Calculated values of volume per atom and density for 10 crystals of four elements are collected in the table. The calculations used LDA in SIESTA. The column of mean atomic mass follows from the formula alone.

| crystal | structure | volume per atom (Å³) | mean atomic mass (u) | density (g/cm³) |
|---|---|---|---|---|
| TaW3Se6S2 | Pm | 19.2 | 106 | 9.17 |
| ZrSnSeS3 | P3m1 | 22.3 | 64 | 4.77 |
| BaCaZr2O6 | P4/mmm | 13.9 | 46 | 5.44 |
| Sr2NbWO6 | P4/m | 12.4 | 55 | 7.34 |
| Mg4TeSe2S | Cm | 26.5 | 52 | 3.25 |
| Ni4CuAgSb2 | P4/mmm | 13.4 | 81 | 10.09 |
| Al6CoNiCu4 | P2/m | 12.6 | 44 | 5.86 |
| Ga4Cu4Se5S3 | P3m1 | 20.3 | 64 | 5.22 |
| MgCd2Se2S | P2_1 | 25.7 | 73 | 4.73 |
| PtRu3Si3Ge | Pm | 13.8 | 82 | 9.88 |

- At the top of the range, Mg4TeSe2S reaches a volume per atom of 26.5 Å³. At the bottom stands Sr2NbWO6 with 12.4 Å³.
- A tendency is clear: where the density is higher, the volume per atom is mostly smaller.
- TaW3Se6S2 runs against this: its density is higher than that of Al6CoNiCu4 (9.17 g/cm³ against 5.86 g/cm³), yet its volume per atom, 19.2 Å³, is larger than the 12.6 Å³ of Al6CoNiCu4.
- Density equals mean atomic mass divided by volume per atom. TaW3Se6S2 has the larger volume per atom, but its atoms average 106 u against 44 u for Al6CoNiCu4, which makes TaW3Se6S2 the denser of the two.
- A mean volume per atom of 22.8 Å³ belongs to the 5 crystals that contain selenium. For the remaining crystals it is 13.2 Å³.

Not all of these crystals are known to exist outside calculations. Results of this kind do not show which ones can be made.